The following table holds calculated defect formation energy and density of states near the Fermi level for 17 point defects in crystals that contain boron. The calculations used r2SCAN and were run in GPAW.

```
crystal    crystal structure                                     defect  defect formation energy (eV)  DOS within 0.4 eV of the Fermi level (states/eV per atom)
CaRh2B2                 Fddd        Ca-on-Rh antisite, cell of 30 atoms                         4.693                                                      0.305
MgHfB4                  Pmmm        Mg-on-Hf antisite, cell of 24 atoms                         2.409                                                      0.174
RuReB4                 P-6m2               Re vacancy, cell of 23 atoms                         6.176                                                      0.303
SrHfB2C2               P-3m1               Sr vacancy, cell of 23 atoms                        -1.778                                                      0.229
OsB2                    Pmmn                B vacancy, cell of 23 atoms                         1.056                                                      0.174
WB2                 P6_3/mmc  B vacancy (site 3 of 3), cell of 47 atoms                        -0.144                                                      0.268
YB2                   P6/mmm                Y vacancy, cell of 23 atoms                         4.758                                                      0.251
YB4                   P4/mbm  B vacancy (site 1 of 3), cell of 39 atoms                         2.083                                                      0.164
LaB6                   Pm-3m                B vacancy, cell of 27 atoms                         2.840                                                      0.162
YSc3B8                P6/mmm               Sc vacancy, cell of 23 atoms                         5.233                                                      0.232
RuB2                    Pmmn           C interstitial, cell of 25 atoms                         5.462                                                      0.249
InBP2                    R3m           H interstitial, cell of 29 atoms                        -0.059                                                      0.176
TiB2                  P6/mmm           C interstitial, cell of 25 atoms                         6.354                                                      0.174
LaAl2Ru2B             P4/mmm                B vacancy, cell of 23 atoms                         1.863                                                      0.508
YB6                    Pm-3m           C interstitial, cell of 29 atoms                         3.382                                                      0.095
RhB                NiAs type               Rh vacancy, cell of 31 atoms                         2.055                                                      0.171
Ga3BAs4                 P3m1           H interstitial, cell of 33 atoms                         0.243                                                      0.085
```

In this table, the defect formation energy and the density of states near the Fermi level are not related in any clear way. Of the crystals in the table, the B vacancy in LaAl2Ru2B has the highest density of states near the Fermi level, 0.508 states/eV per atom, and the H interstitial in Ga3BAs4 the lowest density of states near the Fermi level, 0.085 states/eV per atom. Averaged over the 3 crystals that contain ruthenium, the density of states near the Fermi level is 0.353 states/eV per atom. Over the remaining crystals it is 0.190 states/eV per atom.

Each defect is neutral, and its energy is stated for exchange of atoms with the pure elements.